Runs in UPET with PET-OMAD-S gave the lattice parameter a, maximum zone-centre phonon frequency without LO shift and formation energy of the 6 crystals of space group P4mm that contain tellurium listed in the table.

```
crystal,a (Å),"max. phonon at Γ, no LO shift (cm⁻¹)",formation energy (eV/atom)
Li2Cu2TeSe,4.02,314.18,-0.5804
Na2Cu2TeSe,4.18,180.89,-0.5032
K2Cu2TeSe,4.36,162.17,-0.5375
Cu2Ag2TeSe,4.18,160.92,-0.0026
SrHfSb2Te2,4.20,150.91,-0.7838
Rb2Cu2TeSe,4.44,148.12,-0.5104
```

At the top of the range for lattice parameter a stood Rb2Cu2TeSe with 4.44 Å, and at the bottom stood Li2Cu2TeSe with 4.02 Å. The table showed a tendency for the maximum zone-centre phonon frequency without LO shift to be lower in crystals whose lattice parameter a was larger. K2Cu2TeSe and Cu2Ag2TeSe were one exception. Although K2Cu2TeSe had the larger lattice parameter a (4.36 Å, against 4.18 Å for Cu2Ag2TeSe), its maximum zone-centre phonon frequency without LO shift of 162.17 cm⁻¹ was higher than the 160.92 cm⁻¹ of Cu2Ag2TeSe. Series: Li2Cu2TeSe 4.02 Å, Na2Cu2TeSe 4.18 Å, K2Cu2TeSe 4.36 Å, Rb2Cu2TeSe 4.44 Å. Down the group, the lattice parameter a rose at each step.